With SevenNet-l3i5 in SevenNet, the maximum zone-centre phonon frequency without LO shift, elastic constant C11 and bulk modulus were calculated for 15 crystals that contain copper. The results are listed in the table.

\begin{tabular}{lrrr}
\hline
crystal & max. phonon at Γ, no LO shift (cm⁻¹) & C11 (GPa) & bulk modulus (GPa) \\
\hline
Cu3Pd (Cu3Au type) & 234.1 & 186.8 & 152 \\
AlCuIrRu (P4mm) & 330.8 & 261.0 & 212 \\
LaTa2CuO7 (I-4m2) & 817.4 & 291.8 & 114 \\
CuAgSn3 (P3m1) & 127.9 & 70.9 & 56 \\
Sc3AlCu2O8 (R-3m) & 589.5 & 197.7 & 128 \\
LiHf4CuS8 (F-43m) & 413.5 & 98.2 & 77 \\
Al3CuIr (P3m1) & 348.8 & 199.8 & 143 \\
CoCu2Pt (R3m) & 289.5 & 309.5 & 178 \\
MnZn2Cu (P4/mmm) & 239.9 & 161.6 & 106 \\
LiZnCu2 (P4/mmm) & 439.2 & 104.5 & 86 \\
TaAl2Cu (P4/mmm) & 366.0 & 195.5 & 148 \\
Al4CdCuO8 (F-43m) & 783.6 & 218.1 & 176 \\
Ta2CuPt (P4/mmm) & 181.7 & 205.5 & 189 \\
Al2Co3Cu3 (R-3m) & 325.8 & 299.7 & 178 \\
Cu2BrN (P-4m2) & 526.3 & 102.6 & 87 \\
\hline
\end{tabular}

Of all entries, the bulk modulus of AlCuIrRu is highest (212 GPa). That of CuAgSn3 is lowest (56 GPa). On the whole, the bulk modulus is higher in crystals whose elastic constant C11 is higher. The trend is not without exceptions. Against this tendency, the bulk modulus of LaTa2CuO7 (114 GPa) is lower than that of Cu3Pd (152 GPa), although LaTa2CuO7 has a higher elastic constant C11 (291.8 GPa against 186.8 GPa). The crystals that contain aluminium number 6. A mean bulk modulus of 164 GPa is found for them, against 116 GPa for the rest.

Whether each of these crystals can actually be made is not shown by such calculations. Some are known only on paper.